### Results for crystals that contain bismuth: elastic constant C12 and Grüneisen parameter

Each of the 6 crystals that contain bismuth in the table was calculated with PBEsol in VASP, and the columns give the resulting elastic constant C12 and Grüneisen parameter.

| crystal | structure | C12 (GPa) | Grüneisen parameter at 300 K |
|---|---|---|---|
| In4BiP3 | P-43m | 44.12 | 0.602 |
| BaLiBi | P6_3/mmc | 12.06 | 1.022 |
| KCdBi | P4/nmm | 13.93 | 1.375 |
| TlBiTe2 | R-3m | 16.98 | 1.644 |
| NbFeBi | half-Heusler | 95.43 | 1.762 |
| Au2Bi | cubic Laves | 107.66 | 3.214 |

The elastic constant C12 ranges from 12.06 GPa for BaLiBi to 107.66 GPa for Au2Bi. Crystals with a higher elastic constant C12 mostly have a larger Grüneisen parameter as well, though not without exception. Compare In4BiP3 and KCdBi: the elastic constant C12 is 44.12 GPa for In4BiP3 and 13.93 GPa for KCdBi, yet the Grüneisen parameter of In4BiP3, 0.602, is smaller than that of KCdBi, 1.375.